Each row of the table is one of 10 point defects in crystals that contain titanium, with its change in volume per atom, distance to the site's neighbours and density of states near the Fermi level as obtained from PBEsol calculations in the unnamed plane-wave code.

```
crystal    crystal structure                      defect  change in volume (%)  mean distance to neighbours (Å)  DOS within 0.4 eV of the Fermi level (states/eV per atom)
Li5TiAs2N             P4/mmm  Sc-doped, cell of 36 atoms                  2.80                             2.10                                                       0.22
Ti6CN5                  C2/m   B-doped, cell of 24 atoms                  1.41                             2.14                                                       0.35
ZrTiSiGe                  Pm                      25% Al                  1.38                             2.71                                                       0.42
Ti2AlN              P6_3/mmc                    2.78% Pb                  1.26                             2.66                                                       0.44
TiAl3                 I4/mmm                       25% V                 -1.69                             2.76                                                       0.44
TiS                NiAs type                    12.5% Se                  1.99                             2.52                                                       0.57
Ti2SiGe                 Pmmm                      25% Ga                  0.44                             2.78                                                       0.62
Ti2In5                P4/mbm  Cd-doped, cell of 28 atoms                 -0.13                             3.02                                                       0.70
Ti5Sn3              P6_3/mcm  Zr-doped, cell of 32 atoms                  0.81                             3.22                                                       0.90
Ti                       hcp  As-doped, cell of 36 atoms                 -0.86                             2.82                                                       1.26
```

In this table, a larger distance to the site's neighbours mostly goes along with a higher density of states near the Fermi level. One exception is ZrTiSiGe with 25% Al compared with TiS with 12.5% Se: its distance to the site's neighbours is larger, 2.71 Å against 2.52 Å, but its density of states near the Fermi level of 0.42 states/eV per atom is lower than the 0.57 states/eV per atom of TiS with 12.5% Se.